### Computed values: change in volume per atom, substitution energy and distance to the site's neighbours of gallium-doped crystals that contain silicon

Each row is one of 9 gallium-doped crystals that contain silicon. The change in volume per atom, substitution energy and distance to the site's neighbours come from calculations with PET-OMAD-S. The program was UPET 0.3.1.

```
crystal       crystal structure                      defect  change in volume (%)  substitution energy (eV)  mean distance to neighbours (Å)
SiGe6Sn                    P3m1  Ga-doped, cell of 32 atoms                  −1.7                      −0.2                             2.41
SiGe9                       R3m  Ga-doped, cell of 30 atoms                  −0.1                       0.0                             2.42
Pd4SiGe                     P-6  Ga-doped, cell of 36 atoms                   0.0                      −0.3                             2.60
Si3Ge                       R3m  Ga-doped, cell of 48 atoms                   0.1                       0.3                             2.37
Si5Ge3                    P-43m  Ga-doped, cell of 32 atoms                   0.4                       0.1                             2.40
TaPt4MoSi6                   Pm  Ga-doped, cell of 24 atoms                   0.5                       0.3                             2.64
Ni3Pd2Pt3Si4                 Pm  Ga-doped, cell of 24 atoms                   0.8                       0.6                             2.47
VCoSi              half-Heusler  Ga-doped, cell of 24 atoms                   0.8                       1.3                             2.37
SiO2                   P4_2/mnm  Ga-doped, cell of 24 atoms                   3.7                       4.9                             1.91
```

Ga-doped SiO2 has the highest substitution energy in the table, at 4.9 eV. Ga-doped Pd4SiGe has the lowest substitution energy, at −0.3 eV. Here change in volume per atom and substitution energy mostly rise together. A larger change in volume per atom usually comes with a higher substitution energy. Compare Ga-doped Pd4SiGe and Ga-doped SiGe6Sn. Ga-doped Pd4SiGe has the larger change in volume per atom, 0.0 % against −1.7 %. But its substitution energy, −0.3 eV, is lower than the −0.2 eV of Ga-doped SiGe6Sn. Split the table in two. The 5 crystals that contain germanium have a mean substitution energy of 0.0 eV. The others have a mean of 1.8 eV. Each defect carries no charge. The energies assume atoms are exchanged with the pure elements.